This entry collects formation energy, lattice parameter a and density of 10 crystals with the Heusler structure, each obtained with PBEsol in VASP.

| crystal | formation energy (eV/atom) | a (Å) | density (g/cm³) |
|---|---|---|---|
| Ac2ZnSn | −0.4487 | 7.90 | 8.6 |
| Cs2HgTe | −0.7499 | 8.80 | 5.8 |
| Cs2HgS | −0.7117 | 8.28 | 5.8 |
| YZn2Cu | −0.2237 | 6.42 | 7.1 |
| TiNi2Cu | −0.3001 | 5.73 | 8.1 |
| TiFe2C | 0.3509 | 5.32 | 7.6 |
| TaNbSi2 | −0.2092 | 6.25 | 9.0 |
| Li2CdPb | −0.2914 | 6.74 | 7.2 |
| Cs2HgSe | −0.7663 | 8.46 | 6.0 |
| Ca2AgSb | −0.6919 | 7.44 | 5.0 |

Cs2HgTe has the largest lattice parameter a in the table (8.80 Å), and TiFe2C has the smallest lattice parameter a (5.32 Å). Where the lattice parameter a is larger, the formation energy is mostly lower. Compare YZn2Cu with TiNi2Cu: the lattice parameter a is 6.42 Å against 5.73 Å, while the formation energy is −0.2237 eV/atom against −0.3001 eV/atom, so the formation energy of YZn2Cu is higher despite its larger lattice parameter a. The lattice parameter a increases steadily through Cs2HgS 8.28 Å, Cs2HgSe 8.46 Å, Cs2HgTe 8.80 Å, where a single element descends its group. The mean lattice parameter a is 8.51 Å for the 3 crystals that contain mercury and 6.54 Å for all others.